# Calculated mean nearest-neighbour distance, work function and surface energy of films that contain molybdenum

We calculated the mean nearest-neighbour distance, work function and surface energy of 6 films that contain molybdenum with r2SCAN+D3(BJ), using the unnamed plane-wave code. The results are given in the table.

```json
[
  {"crystal": "TiMoN(110)", "crystal structure": "I4_1md", "film": "7.4 Å", "mean nearest-neighbour distance (Å)": 1.98, "work function (eV)": 3.4, "surface energy (J/m²)": 3.4},
  {"crystal": "MgMoN2(11-20)", "crystal structure": "P6_3/mmc", "film": "5.8 Å", "mean nearest-neighbour distance (Å)": 1.98, "work function (eV)": 3.3, "surface energy (J/m²)": 3.8},
  {"crystal": "WMoN2(10-10)", "crystal structure": "P-3m1", "film": "7.3 Å", "mean nearest-neighbour distance (Å)": 2.09, "work function (eV)": 4.5, "surface energy (J/m²)": 2.7},
  {"crystal": "BaMo3Te3(0001)", "crystal structure": "P6_3/m", "film": "11.4 Å", "mean nearest-neighbour distance (Å)": 2.81, "work function (eV)": 3.3, "surface energy (J/m²)": 1.0},
  {"crystal": "W2MoSi6(001)", "crystal structure": "C222", "film": "6.6 Å", "mean nearest-neighbour distance (Å)": 2.51, "work function (eV)": 4.2, "surface energy (J/m²)": 2.6},
  {"crystal": "MoSi2(11-20)", "crystal structure": "P6_222", "film": "3.8 Å", "mean nearest-neighbour distance (Å)": 2.47, "work function (eV)": 4.5, "surface energy (J/m²)": 2.6}
]
```

- The surface energy tends to be lower in crystals whose mean nearest-neighbour distance is larger.
- The surface energy ranges from 1.0 J/m² for BaMo3Te3(0001) to 3.8 J/m² for MgMoN2(11-20).
- The mean surface energy is 3.3 J/m² over the 3 crystals that contain nitrogen and 2.1 J/m² over the remaining ones.